Each row of the table below is one of 7 crystals that contain silicon. The columns give the mean nearest-neighbour distance, electron mean free path at 300 K, phonon-limited resistivity at 300 K and product of resistivity and mean free path, which we calculated with PBEsol in the unnamed code.

<table>
<tr><th>crystal</th><th>structure</th><th>mean nearest-neighbour distance (Å)</th><th>electron mean free path at 300 K (nm)</th><th>resistivity from phonons at 300 K (μΩ cm)</th><th>resistivity × mean free path (×10⁻¹⁶ Ω m²)</th></tr>
<tr><td>TaNbSi</td><td>Fmmm</td><td>2.5931</td><td>5</td><td>39.0</td><td>19.2</td></tr>
<tr><td>Nb2Si</td><td>CdI2 type</td><td>2.5313</td><td>7</td><td>16.9</td><td>11.0</td></tr>
<tr><td>YIr2Si2</td><td>I4/mmm</td><td>2.5298</td><td>10</td><td>17.7</td><td>16.1</td></tr>
<tr><td>TaWSi2Ge2</td><td>P4mm</td><td>2.6597</td><td>14</td><td>16.6</td><td>21.5</td></tr>
<tr><td>TiVSi4</td><td>F222</td><td>2.4837</td><td>15</td><td>14.2</td><td>18.9</td></tr>
<tr><td>TiNbSi3Ge</td><td>C2</td><td>2.5535</td><td>19</td><td>12.3</td><td>20.7</td></tr>
<tr><td>MoSi2</td><td>I4/mmm</td><td>2.5859</td><td>38</td><td>14.3</td><td>51.2</td></tr>
</table>

The mean nearest-neighbour distance and the product of resistivity and mean free path tended to move together. Crystals whose mean nearest-neighbour distance was larger mostly had a product of resistivity and mean free path that was larger. Not all crystals followed this. Compared with TiVSi4, Nb2Si had a larger mean nearest-neighbour distance, 2.5313 Å against 2.4837 Å, and still a smaller product of resistivity and mean free path, 11.0 ×10⁻¹⁶ Ω m² against 18.9 ×10⁻¹⁶ Ω m². Of all the crystals, TaWSi2Ge2 had the largest mean nearest-neighbour distance (2.6597 Å), while TiVSi4 had the smallest (2.4837 Å).